The table lists shear modulus, bulk modulus and volume per atom for 9 crystals of space group Pc. We compute all values with MACE-MPA-0 in MACE 0.3.16.

```
crystal        shear modulus (GPa)  bulk modulus (GPa)  volume per atom (Å³)
Zn2SiGeSb4                   18.33                48.8                  28.9
TaSbP4O10                    20.64                44.4                  15.3
HfVS4                        26.73                48.9                  18.0
Zn2SiGeAs4                   29.62                69.5                  23.0
Zn2SiGeP4                    39.88                81.0                  20.1
Li2GeSnN2O2                  44.94                71.9                  12.5
Mn2Fe2CoNiPt2                67.66               139.2                  13.0
Mg2SiGeN4                    90.91               155.7                  11.5
Zn2SiGeN4                   100.83               180.2                  11.2
```

For the shear modulus, Zn2SiGeN4 leads the table with 100.83 GPa, and Zn2SiGeSb4 comes last with 18.33 GPa. The bulk modulus and the shear modulus tend to rise together here: a higher bulk modulus usually comes with a higher shear modulus. Not every pair follows the pattern. For Zn2SiGeSb4 and TaSbP4O10, the bulk moduli are 48.8 GPa and 44.4 GPa, so Zn2SiGeSb4 has the higher bulk modulus, yet the shear moduli are 18.33 GPa and 20.64 GPa, and the shear modulus of Zn2SiGeSb4 is the lower one. Among these crystals, 3 contain nitrogen. Their shear modulus averages 78.89 GPa, while the rest average 33.81 GPa.